The following entries cover 6 crystals with the antifluorite structure. Their lattice parameter a, formation energy, minimum optical phonon frequency and Fermi velocity are calculated values, obtained with optB86b-vdW in VASP.

| crystal | a (Å) | formation energy (eV/atom) | min. optical phonon at Γ (cm⁻¹) | mean Fermi velocity (×10⁵ m/s) |
|---|---|---|---|---|
| Pt2Si | 5.72 | -0.652 | 158 | 5.0 |
| Co2P | 5.13 | -0.587 | 304 | 4.9 |
| Pd2Si | 5.70 | -0.576 | 186 | 5.6 |
| Ni2Si | 5.29 | -0.379 | 241 | 4.4 |
| Ir2P | 5.58 | -0.347 | 180 | 9.8 |
| Ru2P | 5.53 | -0.249 | 201 | 4.9 |

The minimum optical phonon frequency and the lattice parameter a broadly move in opposite directions: where the former is higher, the latter is usually smaller. The tendency does not hold for Pd2Si and Ir2P. With a minimum optical phonon frequency of 186 cm⁻¹, Pd2Si exceeds Ir2P (180 cm⁻¹), while its lattice parameter a of 5.70 Å is larger than the 5.58 Å of Ir2P. At one end of the range stands Co2P, with a minimum optical phonon frequency of 304 cm⁻¹. At the other stands Pt2Si, with 158 cm⁻¹. Descending a group in one element gives the series Ni2Si 241 cm⁻¹, Pd2Si 186 cm⁻¹, Pt2Si 158 cm⁻¹, and the minimum optical phonon frequency falls at every step.